This table holds density of states near the Fermi level, substitution energy and change in volume per atom for 7 manganese-doped crystals, each obtained from PBEsol calculations run in VASP.

```
crystal   crystal structure                      defect  DOS within 0.4 eV of the Fermi level (states/eV per atom)  substitution energy (eV)  change in volume (%)
Co                      fcc  Mn-doped, cell of 27 atoms                                                      1.184                      0.42                  0.81
CoNi3Si8               Pmmm  Mn-doped, cell of 24 atoms                                                      0.265                      0.34                 -0.05
NbMoN2                P-3m1  Mn-doped, cell of 32 atoms                                                      0.369                     -0.46                 -0.30
Fe7Co                 Im-3m  Mn-doped, cell of 32 atoms                                                      0.915                      0.36                 -0.51
TiAl3                  C2/m  Mn-doped, cell of 24 atoms                                                      0.611                      0.54                 -1.74
OsB2                   Pmmn  Mn-doped, cell of 24 atoms                                                      0.230                     -0.83                 -2.05
HfV2            cubic Laves  Mn-doped, cell of 24 atoms                                                      1.708                      0.48                 -2.55
```

Mn-doped TiAl3 has the highest substitution energy in the table, 0.54 eV, and Mn-doped OsB2 the lowest, -0.83 eV. A higher substitution energy tends to go with a higher density of states near the Fermi level in this set. Counterexample: Mn-doped TiAl3, substitution energy 0.54 eV, density of states near the Fermi level 0.611 states/eV per atom, against Mn-doped Co, substitution energy 0.42 eV, density of states near the Fermi level 1.184 states/eV per atom. The substitution energy is higher for Mn-doped TiAl3, the density of states near the Fermi level lower. Defect energies are for neutral defects, with atoms exchanged with the pure elements.